Net spin moment per atom outside the frozen 4f shells and band gap on the k-point mesh of crystals that contain oxygen

For 20 crystals that contain oxygen, the net spin moment per atom outside the frozen 4f shells and band gap on the k-point mesh were calculated with r2SCAN. The calculations were done in VASP. The table shows the results. A relaxation with PBE+U was done first. The calculations here use the resulting structures. A gap below 0.1 eV counts as zero.

```
crystal,"net moment per atom, without frozen 4f (μB)",gap on the k-point mesh (eV)
Tb2VMnO6 (P2_1/c),0.000,0.5
Ba3NdCoO6 (R-3c),0.000,1.9
SrSmCoO4 (Cmcm),0.000,0.3
Ho3V2Bi3O14 (R-3m),0.000,0.0
Sr2PrCr3O8 (P4/mmm),0.000,0.0
SmV4Cu3O12 (C2/m),0.058,0.0
Sr3NdV2O9 (P6_3/mmc),0.067,0.2
BaNdFe2O5 (Pmma),0.069,0.0
Ho2V2O7 (Fd-3m),0.182,0.0
PrFe4Co3O12 (Im-3),0.198,0.0
Tm2CrPtO6 (P2_1/c),0.200,0.7
TmNiO3 (Pnma),0.200,0.0
ErTaCrO6 (C2),0.222,0.4
LiDyCrO4 (Pmmn),0.286,0.0
Nd2CrSbO6 (I4mm),0.300,1.9
Li2Pr2Cr3O10 (C2/m),0.353,0.0
Nd2MnGaO6 (P2_1/c),0.400,0.9
Pr2MnRhO6 (P2_1/c),0.400,0.3
Sm3FeO6 (Cmc2_1),0.500,2.5
Ca3HoMn4O12 (Pm),0.650,0.0
```

A mean net spin moment per atom outside the frozen 4f shells of 0.022 μB is found for the 3 crystals that contain strontium. The remaining crystals give a mean of 0.236 μB. Knowing the band gap on the k-point mesh of a crystal in this table does not help much to guess its net spin moment per atom outside the frozen 4f shells.